Worked example: minimum direct gap and minimum optical phonon frequency of crystals of space group R3m

Here the minimum direct gap and minimum optical phonon frequency of 9 crystals of space group R3m are shown. Each value was calculated in SIESTA, with LDA as the method.

\begin{tabular}{lrr}
\hline
crystal & minimum direct gap (eV) & min. optical phonon at Γ (cm⁻¹) \\
\hline
InSe & 0.2 & 40.1 \\
Mg2SeS & 2.7 & 64.0 \\
MgHgTeSe & 0.3 & 24.7 \\
NaBiPI & 1.3 & 60.5 \\
TaSbC2 & 1.5 & 71.9 \\
InS & 0.7 & 46.6 \\
Zn2AsI & 0.3 & 34.2 \\
MgCdSe2 & 1.4 & 41.8 \\
MgZnO2 & 1.9 & 112.4 \\
\hline
\end{tabular}

Of all crystals in the table, Mg2SeS has the largest minimum direct gap, 2.7 eV, while InSe has the smallest minimum direct gap, 0.2 eV. When the crystals are compared in pairs, the one with the larger minimum direct gap usually also has the higher minimum optical phonon frequency. The trend does not hold everywhere. Compared with InSe, MgHgTeSe has a larger minimum direct gap (0.3 eV against 0.2 eV), but its minimum optical phonon frequency is lower (24.7 cm⁻¹ against 40.1 cm⁻¹). For the 4 crystals that contain magnesium, the minimum direct gap averages 1.6 eV. The remaining crystals average 0.8 eV.